Work function and density of states near the Fermi level across films with (10-10) faces

The table lists work function and density of states near the Fermi level for 16 films with (10-10) faces, calculated with PBEsol in GPAW 26.7.0. Before this step, each structure was relaxed with PBE.

| crystal | crystal structure | film | work function (eV) | DOS within 0.2 eV of the Fermi level (states/eV per atom) |
|---|---|---|---|---|
| Mg5Ge(10-10) | R32 | 4.7 Å | 3.71 | 0.54 |
| Co(10-10) | hcp | 6.5 Å | 3.75 | 0.99 |
| Ti(10-10) | – | 13 Å, Ti at the surface | 3.93 | 1.57 |
| Hf2S(10-10) | P6_3/mmc | 5.9 Å | 4.03 | 1.22 |
| MgIn5(10-10) | – | 10 Å, In at the surface | 4.04 | 0.48 |
| CuAuSn2(10-10) | P-3m1 | 14.9 Å | 4.22 | 0.41 |
| MnBi(10-10) | NiAs type | 14.9 Å | 4.32 | 0.49 |
| TaW2(10-10) | – | 8 Å, W at the surface | 4.35 | 0.99 |
| Ti4Co(10-10) | – | 13 Å, Co at the surface | 4.37 | 1.17 |
| HfSi(10-10) | NiAs type | 6.5 Å | 4.54 | 0.33 |
| Al3Cu2(10-10) | P-3m1 | 14.4 Å | 4.56 | 0.32 |
| Al3Ni2(10-10) | P-3m1 | 10.5 Å | 4.61 | 0.43 |
| NiTe2(10-10) | CdI2 type | 16.6 Å | 4.82 | 0.56 |
| Ru(10-10) | – | 9 Å, Ru at the surface | 4.86 | 1.30 |
| CoNiAs2(10-10) | P-3m1 | 9.4 Å | 4.93 | 0.65 |
| AuPt(10-10) | R-3m | 5.8 Å | 5.56 | 1.03 |

Ti(10-10) has the highest density of states near the Fermi level, 1.57 states/eV per atom. Al3Cu2(10-10) has the lowest, 0.32 states/eV per atom. No clear link between work function and density of states near the Fermi level appears in these data. NiTe2(10-10) (4.82 eV) and Ru(10-10) (4.86 eV) are close in work function, yet their density of states near the Fermi level is 0.56 states/eV per atom and 1.30 states/eV per atom.